### Crystals of three elements: formation energy, shear modulus and longitudinal speed of sound

None of the values in this table are measured. The formation energy, shear modulus and longitudinal speed of sound of these 20 crystals of three elements come from PBEsol calculations carried out in GPAW. One column is not a result of the calculations at all: the mean atomic mass is given by the formula.

| crystal | structure | formation energy (eV/atom) | mean atomic mass (u) | shear modulus (GPa) | longitudinal speed of sound (km/s) |
|---|---|---|---|---|---|
| Cs2IBr | P4/mmm | -1.80 | 118.2 | 5.0 | 2.16 |
| MgSn2Br6 | P-31m | -1.10 | 82.3 | 10.8 | 3.27 |
| Hg4Te3Se | P-4m2 | -0.18 | 158.0 | 13.6 | 2.80 |
| ZnHg2Te3 | I-4m2 | -0.24 | 141.6 | 16.4 | 3.02 |
| ZnCdTe2 | P3m1 | -0.37 | 108.2 | 17.9 | 3.44 |
| GaAgSe2 | I-42d | -0.41 | 83.9 | 18.2 | 3.89 |
| InAlSb2 | R3m | -0.09 | 96.3 | 24.9 | 4.02 |
| Li6BiSb | Pmmn | -0.61 | 46.5 | 25.0 | 3.90 |
| Sn6SeS5 | P-3m1 | -0.46 | 79.3 | 32.9 | 4.35 |
| MgTeO4 | Cmcm | -1.53 | 36.0 | 33.1 | 4.71 |
| Al4SbAs3 | P3m1 | -0.32 | 56.8 | 34.7 | 5.40 |
| Ga3InAs4 | P-43m | -0.27 | 78.0 | 35.4 | 4.53 |
| Al4SbAs3 | I-42m | -0.34 | 56.8 | 36.2 | 5.46 |
| Al2CuAg | P-6m2 | -0.10 | 56.3 | 42.1 | 5.20 |
| KMgF3 | cubic perovskite | -3.29 | 24.1 | 47.3 | 6.59 |
| FeTeSe | Pmn2_1 | -0.35 | 87.5 | 89.2 | 5.49 |
| AlRu2Mo | Heusler | -0.28 | 81.3 | 95.9 | 6.35 |
| WTeO6 | P4mm | -1.51 | 50.9 | 121.0 | 7.63 |
| Mn3InC | Pm-3m | -0.02 | 58.3 | 122.5 | 6.74 |
| ZrMo3N4 | P-6m2 | -0.71 | 54.4 | 136.8 | 7.64 |

The highest shear modulus in the table belongs to ZrMo3N4, at 136.8 GPa, and the lowest to Cs2IBr, at 5.0 GPa. A higher longitudinal speed of sound usually goes with a higher shear modulus in this table. This is a tendency, and it has exceptions.

MgSn2Br6 and Hg4Te3Se run against this: MgSn2Br6 has the higher longitudinal speed of sound (3.27 km/s against 2.80 km/s), yet its shear modulus is lower (10.8 GPa against 13.6 GPa). Al4SbAs3 (I-42m) and FeTeSe have nearly the same longitudinal speed of sound, 5.46 km/s and 5.49 km/s, but clearly different shear moduli: 36.2 GPa and 89.2 GPa.